Calculated density and mean nearest-neighbour distance: crystals that contain zirconium

The table lists density and mean nearest-neighbour distance for 15 crystals that contain zirconium, calculated with PBE in GPAW. Mean atomic mass: from the formula, not from the calculations.

```
crystal,structure,density (g/cm³),mean atomic mass (u),mean nearest-neighbour distance (Å)
ZrTa3Si2,Pmc2_1,11.27,115.0,2.628
BaSrZr2Se6,P-6m2,5.16,88.1,2.867
ZrHf3CN3,I4mm,11.71,85.1,2.275
ZrSnSe2S2,C2,3.60,72.0,2.467
ZrNi6Mo,Pmm2,8.94,67.4,2.500
Ba2ZrSnO6,Fm-3m,6.53,58.1,2.270
Zr2CN,P4/mmm,6.92,52.1,2.321
Sr2ZrVS6,P-3m1,3.67,51.0,2.562
ZrHfGeO6,P3m1,7.69,48.7,2.121
ZrAl2PbO6,R32,6.89,44.8,1.992
ZrHfSiGeO8,I-4,6.65,41.5,1.807
ZrNbO4,P-4m2,6.22,41.4,2.053
MgZr2ZnO6,R3,5.17,36.8,2.041
ZrCrF6,Fm-3m,3.06,32.2,2.030
ZrV2H4,I4_1/a,5.58,28.2,1.836
```

Mean atomic mass and mean nearest-neighbour distance tend to rise together: where mean atomic mass is higher, mean nearest-neighbour distance is mostly larger. The tendency does not hold for ZrHf3CN3 and Sr2ZrVS6. Although the mean atomic mass of ZrHf3CN3 (85.1 u) is higher than that of Sr2ZrVS6 (51.0 u), its mean nearest-neighbour distance (2.275 Å) is smaller than that of Sr2ZrVS6 (2.562 Å). Mean nearest-neighbour distance ranges from 1.807 Å for ZrHfSiGeO8 to 2.867 Å for BaSrZr2Se6. Not all of these crystals are known to be makeable. Calculations of this kind cannot show this, and some exist only on paper.